Net spin moment per atom and volume per atom in a set of crystals of space group R32

The table below lists net spin moment per atom and volume per atom for 13 crystals of space group R32, calculated with PBE+U in VASP. The mean atomic mass column comes from the formulas, not from the calculations.

| crystal | net moment per atom (μB) | volume per atom (Å³) | mean atomic mass (u) |
|---|---|---|---|
| GdGa9Co3 | 0.00 | 16.3 | 74.0 |
| Ba7FePt2O12 | 0.18 | 16.9 | 72.7 |
| SrCo2Re2O7 | 0.00 | 19.8 | 57.5 |
| SrV2Sb2O7 | 0.00 | 18.4 | 45.4 |
| GdAl9Ni3 | 0.00 | 16.3 | 44.3 |
| Sr6FeCo3O12 | 0.23 | 12.9 | 43.2 |
| Ca7NiPt2O12 | 0.09 | 12.8 | 41.9 |
| BaCr2Fe2O7 | 0.00 | 19.9 | 38.8 |
| TaMn3B4O12 | 0.70 | 10.5 | 29.0 |
| LuMn3B4O12 | 0.60 | 10.3 | 28.8 |
| LaNi3B4O12 | 0.15 | 10.5 | 27.5 |
| GdCr3B4O12 | 0.80 | 10.2 | 27.4 |
| LaCr3B4O12 | 0.45 | 10.4 | 26.5 |

On the whole, the net spin moment per atom falls as the volume per atom rises: where the volume per atom is larger, the net spin moment per atom is mostly smaller. Ba7FePt2O12 and Ca7NiPt2O12 go against this tendency. Ba7FePt2O12 has the larger volume per atom (16.9 Å³ against 12.8 Å³), yet its net spin moment per atom is larger (0.18 μB against 0.09 μB). A pair close in volume per atom but not in net spin moment per atom is GdCr3B4O12 and LaCr3B4O12: volume per atom 10.2 Å³ and 10.4 Å³, net spin moment per atom 0.80 μB and 0.45 μB.